## Calculated values of minimum direct gaps for crystals of space group C2/m that contain oxygen

For 7 crystals of space group C2/m that contain oxygen, the minimum direct gaps were calculated with AM05 using VASP, and the results are given in the table. The calculations were carried out on structures that had already been relaxed with PBEsol. Unlike the other quantities, the mean atomic mass was not calculated but derived from the formula.

| crystal | mean atomic mass (u) | minimum direct gap (eV) |
|---|---|---|
| Cs2CuAuO2 | 93.1 | 1.341 |
| SrTaNO2 | 62.9 | 1.129 |
| AlInCu2O4 | 41.6 | 1.206 |
| Ba2CaB2O6 | 39.3 | 4.175 |
| ZrTiO4 | 33.8 | 2.923 |
| ZnSiO3 | 28.3 | 2.927 |
| TiO2 | 26.6 | 2.960 |

- The largest minimum direct gap in the table is found for Ba2CaB2O6 (4.175 eV), and the smallest minimum direct gap for SrTaNO2 (1.129 eV).
- Across the table, a higher mean atomic mass mostly coincides with a smaller minimum direct gap.
- The tendency does not hold for Ba2CaB2O6 and ZnSiO3. With a mean atomic mass of 39.3 u, Ba2CaB2O6 exceeds ZnSiO3 (28.3 u), but its minimum direct gap, 4.175 eV, is larger than that of ZnSiO3, 2.927 eV.

The synthesizability of these crystals is not addressed by calculations of this kind, and some are known only on paper.